Density, Debye temperature and Poisson's ratio of crystals of three elements

For 10 crystals of three elements, the density, Debye temperature and Poisson's ratio were calculated with SevenNet-l3i5 using SevenNet. The results are collected in the following table.

| crystal | structure | density (g/cm³) | elastic Debye temperature (K) | Poisson's ratio |
|---|---|---|---|---|
| Cs4AgF5 | C2/m | 3.97 | 118.2 | 0.186 |
| ZrWO4 | Pc | 7.85 | 427.6 | 0.353 |
| Ta2Al3Pt | P6_3/mmc | 11.22 | 290.0 | 0.371 |
| Ta3NbC4 | P2/c | 12.56 | 525.7 | 0.286 |
| LiAlO2 | R-3m | 3.30 | 854.8 | 0.236 |
| ZrAlCu2 | Heusler | 6.69 | 278.2 | 0.402 |
| Ag7AuSn | Imm2 | 10.56 | 146.3 | 0.423 |
| BaRuBi2 | I4/mmm | 8.39 | 141.7 | 0.346 |
| LuTaO4 | Cmmm | 8.93 | 427.0 | 0.309 |
| Na7InO4 | Cmmm | 2.69 | 272.0 | 0.307 |

Knowledge of the density of a crystal in this table gives little indication of its Debye temperature. Among the entries, LiAlO2 has the highest Debye temperature, at 854.8 K, and Cs4AgF5 has the lowest Debye temperature, at 118.2 K. A comparison of group means shows that the 4 crystals that contain oxygen average 495.4 K in Debye temperature, and the others 250.0 K.